Density, Young's modulus and Debye temperature for crystals with the rock-salt structure

For 6 crystals with the rock-salt structure we ran r2SCAN+rVV10 calculations in the unnamed plane-wave code. The table shows the resulting density, Young's modulus and Debye temperature.

```
crystal  density (g/cm³)  Young's modulus (GPa)  elastic Debye temperature (K)
TiC                  4.9                    473                            961
ScN                  4.3                    410                            923
HfN                 13.9                    430                            515
PbS                  7.6                     84                            233
SnTe                 6.5                     78                            231
PbTe                 8.1                     68                            186
```

Crystals with a higher Debye temperature tend to have a higher Young's modulus as well, though not in every case. An example that breaks the pattern: ScN (Debye temperature 923 K, Young's modulus 410 GPa) and HfN (Debye temperature 515 K, Young's modulus 430 GPa). Although the Debye temperature of ScN is higher, its Young's modulus is lower. The highest Debye temperature in the table belongs to TiC (961 K). The lowest Debye temperature belongs to PbTe (186 K).